## Maximum atomic spin moment and gap between filled and empty levels of point defects in crystals that contain oxygen: calculated values

The table lists the maximum atomic spin moment and gap between filled and empty levels of 14 point defects in crystals that contain oxygen. I calculated all values with r2SCAN in VASP 6.6.1.

```
crystal	crystal structure	defect	max. spin moment of an atom (μB)	gap between filled and empty levels (eV)
ZnO	wurtzite	Au-doped, cell of 36 atoms	0.3	0.247
BiVO4	I4_1/a	close pair of Cl dopants, cell of 24 atoms	1.7	0.733
La2O3	P-3m1	F interstitial, cell of 31 atoms	0.1	0.000
AlGa3O6	R3	Hg-doped, cell of 40 atoms	0.2	0.000
Sc2AlInO6	R3	Al vacancy, cell of 39 atoms	0.5	0.435
TaInO4	P2/c	3.12% P	0.4	1.425
LaAlO3	R-3c	Zn-doped, cell of 70 atoms	0.1	0.000
MgCdS2O8	Amm2	6.25% N	0.6	1.942
MoO3	P2_1/c	P-doped, cell of 32 atoms	0.5	0.762
TiO2	I4_1/amd	Mg-doped, cell of 30 atoms	0.2	0.000
Y2ScAlO6	R3	Y vacancy (site 2 of 2), cell of 39 atoms	0.6	0.046
YTaO4	P2/c	Sn-doped, cell of 24 atoms	0.3	0.000
BPO4	I-4	B vacancy, cell of 47 atoms	0.5	1.037
Al2Ga2GeO8	C2/m	N-doped, cell of 26 atoms	0.6	2.103
```

Where the gap between filled and empty levels is larger, the maximum atomic spin moment is mostly larger too. TaInO4 with 3.12% P does not follow this: its gap between filled and empty levels is larger than that of the Y vacancy in Y2ScAlO6 (1.425 eV against 0.046 eV), yet its maximum atomic spin moment is smaller (0.4 μB against 0.6 μB).